**Calculated band gaps of crystals of space group P4mm**

The following values of band gaps were calculated for 9 crystals of space group P4mm with G0W0@LDA, using ABINIT. The geometries used here had been relaxed with PBEsol. The mean atomic mass is not a calculated result but follows from the formula.

```
crystal  band gap (eV)  mean atomic mass (u)
CsRbICl            6.4                    95
SnPbO3             2.8                    75
SrHfO3             5.8                    63
BaTiO3             3.4                    47
SrZrO3             5.3                    45
NaSbO2             2.1                    44
SrTiO3             3.5                    37
CaZrO3             5.3                    36
CaTiO3             4.1                    27
```

The mean atomic mass varies without clear dependence on the band gap in this table. Moving down the group in the series SrTiO3 3.5 eV, SrZrO3 5.3 eV, SrHfO3 5.8 eV, the band gap grows at each step. CsRbICl shows the largest band gap, 6.4 eV, while NaSbO2 shows the smallest band gap, 2.1 eV.